Quantum ESPRESSO calculations with PBE gave the Fermi velocity and formation energy of the 7 crystals of two elements tabulated below. The formula, not the calculation, gives the mean atomic mass.

| crystal | structure | mean Fermi velocity (×10⁵ m/s) | formation energy (eV/atom) | mean atomic mass (u) |
|---|---|---|---|---|
| HfSi | NiAs type | 4.8 | -0.44 | 103.29 |
| TiAl | P4/mmm | 3.7 | -0.41 | 37.42 |
| Li3In | Fm-3m | 8.4 | -0.25 | 33.91 |
| NaTl | CsCl type | 9.7 | -0.10 | 113.69 |
| AgPt | WC type | 8.3 | -0.03 | 151.48 |
| SnP | P6_3/mmc | 6.3 | 0.03 | 74.84 |
| NbCu | P4/nmm | 3.1 | 0.14 | 78.23 |

Of these crystals, NbCu has the highest formation energy, at 0.14 eV/atom, and HfSi the lowest formation energy, at -0.44 eV/atom. The formation energy and the mean atomic mass show no clear relation in this table.